The table that follows reports the formation energy and Young's modulus of 10 crystals that contain oxygen, each calculated with PBE in VASP.

```
crystal,structure,formation energy (eV/atom),Young's modulus (GPa)
Hf2In2O7,C2/m,-2.53,71.4
ZnCdO2,Pmc2_1,-1.21,75.4
SnO2,I4_1/amd,-1.59,130.1
Mg2SnO4,Imma,-2.29,173.7
Al2CuAgO4,P-6m2,-2.03,176.7
HfSiGeSnO8,P2,-2.23,247.8
SiGeSn2O8,Immm,-1.79,275.3
SrCaGe2O6,P4/mmm,-2.17,278.6
GeO2,rutile,-1.61,305.1
GeSiO3,cubic perovskite,-1.69,321.7
```

Across these crystals, knowing the formation energy says little about the Young's modulus. Among these crystals, ZnCdO2 has the highest formation energy at -1.21 eV/atom, while Hf2In2O7 has the lowest at -2.53 eV/atom.